Calculated maximum atomic spin moment and gap between filled and empty levels across point defects in crystals that contain oxygen

We run VASP with r2SCAN on 19 point defects in crystals that contain oxygen and report their calculated maximum atomic spin moment and gap between filled and empty levels in the table.

```
crystal,crystal structure,defect,max. spin moment of an atom (μB),gap between filled and empty levels (eV)
K3NbO8,I-42m,"K vacancy (8-fold site), cell of 23 atoms",0.11,0.00
ZnO,rock salt,"Zn vacancy, cell of 31 atoms",0.12,0.00
Mg2HfGeO6,R3,"Al-doped, cell of 40 atoms",0.13,0.00
MgO2,Pa-3,3.12% B,0.14,0.00
Si2N2O,Cmc2_1,"Al-doped, cell of 30 atoms",0.16,0.00
Ba2ZrO4,I4/mmm,"Sc-doped, cell of 35 atoms",0.17,0.00
CsAuO,I4/mmm,8.33% F,0.18,0.76
Sr4SnO6,R-3c,"Sb-doped, cell of 44 atoms",0.23,0.10
GaInO3,P6_3/mmc,"As-doped, cell of 30 atoms",0.32,0.00
Li2O,Pnma,12.5% P,0.33,0.07
TiO2,P6_422,16.7% F,0.44,0.00
MgZnO2,P3m1,8.33% N,0.51,0.27
SrWO4,I4_1/a,"N-doped, cell of 24 atoms",0.53,1.17
HfTiO4,Pmc2_1,"Hf interstitial, cell of 25 atoms",0.55,0.32
CaWO4,I4_1/a,"Ti-doped, cell of 24 atoms",0.62,0.47
Nb2O5,C2/m,12.5% Ru,1.82,0.93
MgVO2,C2/m,"Sr-doped, cell of 32 atoms",2.52,1.29
InGaZnO4,R3m,"Mn-doped, cell of 49 atoms",3.78,0.78
BiFeO3,R3c,"Ag-doped, cell of 30 atoms",3.96,0.53
```

At 3.96 μB, the maximum atomic spin moment of Ag-doped BiFeO3 exceeds that of every other crystal here, and at 0.11 μB, the maximum atomic spin moment of the K vacancy in K3NbO8 falls below all the rest. A larger maximum atomic spin moment tends to go with a larger gap between filled and empty levels in this set. An exception is TiO2 with 16.7% F, whose maximum atomic spin moment of 0.44 μB is larger than that of CsAuO with 8.33% F (0.18 μB), while its gap between filled and empty levels, 0.00 eV, is smaller than that of CsAuO with 8.33% F, 0.76 eV.